# Volume per atom, Debye temperature and Poisson's ratio of crystals that contain rhodium

This entry collects 11 crystals that contain rhodium. For each one I list the volume per atom, Debye temperature and Poisson's ratio, calculated in UPET at the PET-OMat-S level. A caveat: calculations of this kind don't show which of these crystals can be made, and a few exist only in theory.

| crystal | volume per atom (Å³) | elastic Debye temperature (K) | Poisson's ratio |
|---|---|---|---|
| Co3Rh (R-3m) | 11.90 | 473.61 | 0.2649 |
| Al3Ni2Rh (P4/mmm) | 12.56 | 490.42 | 0.2985 |
| CoCu2RhIr2 (Pmm2) | 13.08 | 355.09 | 0.3046 |
| V6CoRh (Pm-3) | 13.11 | 502.52 | 0.2984 |
| Cu2AgRh (Pmm2) | 14.11 | 291.81 | 0.3559 |
| NbCuRhRu (P4mm) | 14.59 | 360.74 | 0.3473 |
| NbRh3 (Cu3Au type) | 14.81 | 468.44 | 0.2616 |
| Rh2WMo (P4/mmm) | 14.85 | 434.75 | 0.2778 |
| NbAlRhRu (P4mm) | 14.88 | 384.61 | 0.3425 |
| LuCoRh (Imma) | 15.95 | 265.96 | 0.3408 |
| CdRhGe3 (I4mm) | 19.21 | 175.90 | 0.4122 |

Of all rows, CdRhGe3 shows the highest Poisson's ratio, at 0.4122. The lowest Poisson's ratio belongs to NbRh3, at 0.2616. Where the Poisson's ratio is higher, the Debye temperature is usually lower. The rule is not strict. V6CoRh and NbRh3 do not fit the trend: Poisson's ratio 0.2984 against 0.2616, yet Debye temperature 502.52 K against 468.44 K, so the Debye temperature of V6CoRh is higher.